Calculated ionisation energy, electron affinity and band gap for films that contain silicon

The ionisation energy, electron affinity and band gap of 9 films that contain silicon were computed in CP2K at the PBE level and are listed here. All calculations use structures previously relaxed with LDA.

<table>
<tr><th>crystal</th><th>crystal structure</th><th>film</th><th>ionisation energy (eV)</th><th>electron affinity (eV)</th><th>band gap (eV)</th></tr>
<tr><td>MgSiO3(10-11)</td><td>R-3</td><td>3.9 Å</td><td>5.18</td><td>2.3</td><td>2.93</td></tr>
<tr><td>TiSiO4(010)</td><td>Cmmm</td><td>6.2 Å</td><td>7.81</td><td>6.4</td><td>1.44</td></tr>
<tr><td>SiO2(001)</td><td>P4_12_12</td><td>8.6 Å</td><td>7.91</td><td>4.1</td><td>3.78</td></tr>
<tr><td>ZrSiO4(110)</td><td>I4_1/amd</td><td>4.6 Å</td><td>7.78</td><td>3.7</td><td>4.04</td></tr>
<tr><td>Si3Ge2C(100)</td><td>I-4m2</td><td>3.6 Å</td><td>4.45</td><td>4.3</td><td>0.20</td></tr>
<tr><td>Mg4SiGe(101)</td><td>P4/mmm</td><td>10.9 Å</td><td>3.27</td><td>2.8</td><td>0.45</td></tr>
<tr><td>Si2GeN4(010)</td><td>P2_1/m</td><td>4.4 Å</td><td>5.94</td><td>5.2</td><td>0.70</td></tr>
<tr><td>Si2GeC(11-20)</td><td>P3m1</td><td>3.4 Å</td><td>4.82</td><td>4.2</td><td>0.62</td></tr>
<tr><td>Si2GeSn(100)</td><td>Pmma</td><td>6.0 Å, H-capped</td><td>4.52</td><td>3.7</td><td>0.83</td></tr>
</table>

The highest ionisation energy in the table belongs to SiO2(001), at 7.91 eV, and the lowest to Mg4SiGe(101), at 3.27 eV. In most pairs, the crystal with the higher ionisation energy also has the larger band gap.

TiSiO4(010) and MgSiO3(10-11) run against this tendency: TiSiO4(010) has the higher ionisation energy (7.81 eV against 5.18 eV), yet its band gap is smaller, 1.44 eV against 2.93 eV. Split by whether they contain germanium, the crystals differ in mean ionisation energy: 4.60 eV for those 5, 7.17 eV for the others. The ionisation energy barely differs between TiSiO4(010) (7.81 eV) and SiO2(001) (7.91 eV), while the band gap does: 1.44 eV against 3.78 eV.